### Calculated band gap and effective hole mass of crystals of space group Pmm2

The table below lists the band gap and effective hole mass of 6 crystals of space group Pmm2, calculated at the r2SCAN+rVV10 level with VASP 6.6.1. The geometries used here are those obtained from an earlier relaxation with PBE+D3(BJ). The mean atomic mass column comes from the formula alone and involves no calculation.

```
crystal   band gap (eV)  mean atomic mass (u)  hole mass (mₑ)
LaBiO3            1.419                    79           3.402
SrPbAsBr          0.423                   112           0.849
AlB3P2N2          0.752                    19           0.370
MgSn3O4           0.552                    56           0.611
Mo2SeS3           0.828                    61           0.731
WMo3Se8           0.850                    92           0.845
```

- LaBiO3 shows the largest effective hole mass in the table, at 3.402 mₑ, whilst AlB3P2N2 shows the smallest, at 0.370 mₑ.
- There is a general tendency for the effective hole mass to be larger where the mean atomic mass is higher.
- Compare SrPbAsBr with LaBiO3: mean atomic mass 112 u against 79 u, effective hole mass 0.849 mₑ against 3.402 mₑ. Here the higher mean atomic mass comes with a smaller effective hole mass, contrary to the tendency.